Crystals that contain carbon compared by Young's modulus and volume per atom

The table below lists the Young's modulus and volume per atom of 12 crystals that contain carbon, all calculated with SevenNet-0 in SevenNet 0.13.0.

```
crystal,Young's modulus (GPa),volume per atom (Å³)
TaNbC2 (Imma),349.2,11.34
Zr2CN (P4/mmm),319.1,12.75
TaNbCN (P-6m2),316.5,11.42
HfTi2WC4 (C2/m),286.1,10.83
NbMo2CN2 (P3m1),285.8,10.71
RuW2MoC4 (Pmm2),223.0,10.47
Zr2CO (Fd-3m),209.2,12.70
HfSi2C3 (P3m1),156.5,12.15
NbC (zinc blende),110.8,14.37
La6MgInC2 (P4/mmm),52.0,29.12
GeSnPb6C6 (R3m),43.2,20.19
GePb4C3 (Cm),29.7,21.69
```

The volume per atom ranges from 10.47 Å³ for RuW2MoC4 up to 29.12 Å³ for La6MgInC2. The Young's modulus and the volume per atom mostly pull in opposite directions here: a higher Young's modulus usually comes with a smaller volume per atom. Not every crystal fits, though. Zr2CN has a higher Young's modulus than RuW2MoC4 (319.1 GPa against 223.0 GPa), yet a larger volume per atom (12.75 Å³ against 10.47 Å³). TaNbC2 is a further exception. Its Young's modulus is higher than that of NbMo2CN2 (349.2 GPa against 285.8 GPa), yet its volume per atom is larger than that of NbMo2CN2 (11.34 Å³ against 10.71 Å³).